**Elastic constant C13, minimum optical phonon frequency, volume per atom and bulk modulus for crystals of space group P3m1: calculated values**

Listed below are 11 crystals of space group P3m1 with their elastic constant C13, minimum optical phonon frequency, volume per atom and bulk modulus. All values were calculated with PBE in the unnamed plane-wave code.

| crystal | C13 (GPa) | min. optical phonon at Γ (cm⁻¹) | volume per atom (Å³) | bulk modulus (GPa) |
|---|---|---|---|---|
| ZrHfNbN3 | 194.3 | 77.0 | 11.55 | 269.7 |
| B2PN | 55.9 | 274.9 | 8.86 | 213.7 |
| Si4GeC5 | 50.2 | 132.0 | 10.83 | 204.7 |
| AlBP2 | 42.7 | 128.9 | 16.14 | 102.5 |
| AlGaBAs3 | 36.2 | 60.3 | 20.33 | 75.0 |
| Ga3As2P | 28.9 | 56.6 | 22.72 | 66.1 |
| Zn2CdHgS4 | 38.7 | 29.3 | 23.18 | 58.1 |
| Be3Cd3Se5S | 35.6 | 23.1 | 22.59 | 55.4 |
| Al2GaSb2As | 25.4 | 43.8 | 27.79 | 52.0 |
| Mg3ZnHg2Se6 | 30.9 | 18.0 | 27.59 | 45.1 |
| Si2SnPb5 | 19.4 | 16.0 | 36.40 | 31.1 |

- The bulk modulus ranges from 31.1 GPa for Si2SnPb5 to 269.7 GPa for ZrHfNbN3.
- Where the bulk modulus is higher, the volume per atom is mostly smaller.
- Against this tendency, ZrHfNbN3 has a higher bulk modulus than B2PN (269.7 GPa against 213.7 GPa) and still a larger volume per atom (11.55 Å³ against 8.86 Å³).

Volumes calculated with PBE are usually slightly larger than measured ones, so the densities come out slightly too low. Some of the crystals here exist only on paper, and calculations of this kind cannot show whether all of them can be made.